We calculated density of states near the Fermi level and maximum atomic spin moment for 14 crystals of three elements. The runs used LDA in SIESTA. Results are in the table. Geometry relaxation was done with a different method, PBE, before these calculations. Unlike the other columns, mean atomic mass is not a calculated value. It is set by the formula.

| crystal | DOS within 0.2 eV of the Fermi level (states/eV per atom) | max. spin moment of an atom (μB) | mean atomic mass (u) |
|---|---|---|---|
| Al2CoCu (P4/mmm) | 0.528 | 0.0 | 44.1 |
| HfCrF6 (Fm-3m) | 0.540 | 3.7 | 43.1 |
| Fe3Ni2Pt (Cmmm) | 0.646 | 2.8 | 80.0 |
| Fe2PdPt (I4/mmm) | 0.700 | 2.9 | 103.3 |
| Ti2MnFe (P4/mmm) | 0.702 | 0.6 | 51.6 |
| SrVS3 (P6_3/mmc) | 0.726 | 0.7 | 46.9 |
| TaRuC2 (P4/mmm) | 0.808 | 0.0 | 76.5 |
| VWSe4 (Cmmm) | 0.896 | 0.5 | 91.8 |
| MnFe3Co2 (P4/mmm) | 1.036 | 2.7 | 56.7 |
| Fe2Co2Au3 (I4mm) | 1.091 | 2.8 | 117.2 |
| TiAl2Ni (I4/mmm) | 1.099 | 0.0 | 40.1 |
| SrRuS3 (cubic perovskite) | 1.112 | 1.2 | 57.0 |
| NiCuIr (P3m1) | 1.254 | 0.5 | 104.8 |
| Ni2PdPt (P4mm) | 1.585 | 0.8 | 104.7 |

Knowing the mean atomic mass of a crystal in this table does not help predict its maximum atomic spin moment. A similar mean atomic mass does not mean a similar maximum atomic spin moment. MnFe3Co2 and SrRuS3 show 56.7 u and 57.0 u, but 2.7 μB and 1.2 μB. Grouped by whether they contain iron: mean maximum atomic spin moment is 2.4 μB for the 5 that do and 0.8 μB for those that do not.